Using the unnamed code with r2SCAN, the volumes per atom were calculated for 10 crystals that contain arsenic, and the table below gives the values. Unlike the other columns, the mean atomic mass is not calculated but follows directly from the formula.

```
crystal      structure  volume per atom (Å³)  mean atomic mass (u)
In2SbAs         Pmn2_1                 31.74                   107
In3SbAs2        Cmc2_1                 30.57                   103
GaIn4As5            Cm                 27.27                    90
MgTl2As2          R-3m                 26.53                   117
In4As2PN            P1                 24.09                    82
Al4HgAs4Se         R3m                 23.93                    69
In3AsP2           P4mm                 22.21                    80
Na4Zn3HgAs4      I-42m                 21.07                    66
SrTiNiAs2        I-4m2                 20.31                    69
CoNiAsP          P-3m1                 12.91                    56
```

In most cases, a crystal with a higher mean atomic mass also has a larger volume per atom. MgTl2As2 and In3SbAs2 run against this tendency: the mean atomic mass of MgTl2As2 is higher (117 u against 103 u), yet its volume per atom is smaller (26.53 Å³ against 30.57 Å³). Among these crystals, the largest volume per atom belongs to In2SbAs (31.74 Å³) and the smallest volume per atom to CoNiAsP (12.91 Å³). A mean volume per atom of 27.18 Å³ is found for the 5 crystals that contain indium, compared with 20.95 Å³ for the others.